Each row of the table is one of 11 crystals that contain potassium. The columns give the Debye temperature and static permittivity. These are results of PBE calculations in VASP.

| crystal | structure | elastic Debye temperature (K) | static relative permittivity |
|---|---|---|---|
| KCl | rock salt | 228 | 5.5 |
| KLi2PS4 | I-42m | 335 | 7.5 |
| KNbO3 | R3m | 376 | 27.7 |
| KBiO3 | R-3 | 260 | 9.9 |
| KNaGeF6 | F-43m | 322 | 5.3 |
| KNaLi2Se2 | P4mm | 255 | 11.6 |
| K2Se | antifluorite | 190 | 6.4 |
| CsKGaAgF6 | F-43m | 191 | 18.2 |
| KPH2 | P2_1/m | 201 | 6.9 |
| KTiTlF6 | P3m1 | 170 | 20.4 |
| K8Te3Se | Pm-3m | 161 | 6.4 |

No crystal in the table has a Debye temperature above that of KNbO3, which is 376 K. No crystal has one below that of K8Te3Se, which is 161 K. Compare the Debye temperature with the static permittivity. No clear pattern appears. K2Se (190 K) and CsKGaAgF6 (191 K) are close in Debye temperature. In static permittivity they are far apart, at 6.4 and 18.2.